## The distance to the site's neighbours and change in volume per atom of point defects in crystals that contain titanium

Here we collect 13 point defects in crystals that contain titanium and list their distance to the site's neighbours and change in volume per atom. All values were calculated with r2SCAN, using VASP 6.6.1.

| crystal | crystal structure | defect | mean distance to neighbours (Å) | change in volume (%) |
|---|---|---|---|---|
| Ti | hcp | Ir-doped, cell of 36 atoms | 2.862 | -0.952 |
| TiAg3 | Cu3Au type | 25% Hf | 2.936 | 1.382 |
| HfTi2CN2 | P-3m1 | Zr-doped, cell of 24 atoms | 2.260 | 2.332 |
| Ti3NiS6 | R-3 | 8.33% Pt | 2.439 | 0.627 |
| TiC | rock salt | Ta-doped, cell of 32 atoms | 2.183 | 0.684 |
| HfTiCN | R3m | 25% Zr | 2.257 | 0.476 |
| TiRu | CsCl type | 25% W | 2.665 | 0.737 |
| TiPdPt2Si4 | Pm | 25% Sb | 2.793 | 9.644 |
| ZrTi2CN2 | I4mm | S-doped, cell of 30 atoms | 2.410 | 3.958 |
| Ti2CN | Pmm2 | 12.5% O | 2.216 | -0.542 |
| TiMoN2 | P-6m2 | 25% Nb | 2.201 | 1.384 |
| TiNbAl2Ru4 | R-3m | Hf-doped, cell of 32 atoms | 2.680 | 0.449 |
| ZrTiVN3 | P-3m1 | 16.7% S | 2.649 | 8.573 |

If we sort the table by change in volume per atom, TiPdPt2Si4 with 25% Sb comes out on top with 9.644 % and Ir-doped Ti at the bottom with -0.952 %. Sorting the table by change in volume per atom does not put the distance to the site's neighbours in any recognisable order. With 1.382 % and 1.384 %, TiAg3 with 25% Hf and TiMoN2 with 25% Nb are almost equal in change in volume per atom, yet the distance to the site's neighbours is 2.936 Å for TiAg3 with 25% Hf and 2.201 Å for TiMoN2 with 25% Nb.